**Table of density and Poisson's ratio: crystals of space group P4/mmm that contain phosphorus**

The table lists the density and Poisson's ratio of 10 crystals of space group P4/mmm that contain phosphorus, calculated with MACE-MPA-0 in MACE. No calculation is needed for the mean atomic mass: the formula gives it.

| crystal | density (g/cm³) | Poisson's ratio | mean atomic mass (u) |
|---|---|---|---|
| Ba2SrBiP | 4.956 | 0.3053 | 120 |
| YPbPSe | 6.426 | 0.2823 | 102 |
| GaPd5P | 9.906 | 0.3324 | 90 |
| GaRh5P | 10.256 | 0.3373 | 88 |
| Mg4PbBi2P2 | 5.047 | 0.3567 | 87 |
| In2AsP | 6.269 | 0.3044 | 84 |
| BaTaPO2 | 7.184 | 0.2797 | 76 |
| CaMgHf2P4 | 5.885 | 0.2447 | 68 |
| RbMg4As2P | 2.960 | 0.2494 | 45 |
| Sc2PCl3 | 2.701 | 0.2506 | 38 |

Where the Poisson's ratio is higher, the mean atomic mass tends to be higher too. Mg4PbBi2P2 goes against this: its Poisson's ratio is higher than that of Ba2SrBiP (0.3567 against 0.3053), yet its mean atomic mass is lower (87 u against 120 u). With Poisson's ratio 0.3053 for Ba2SrBiP and 0.3044 for In2AsP, the two are close, yet their mean atomic masses differ clearly: 120 u against 84 u. The highest Poisson's ratio belongs to Mg4PbBi2P2 (0.3567), the lowest to CaMgHf2P4 (0.2447).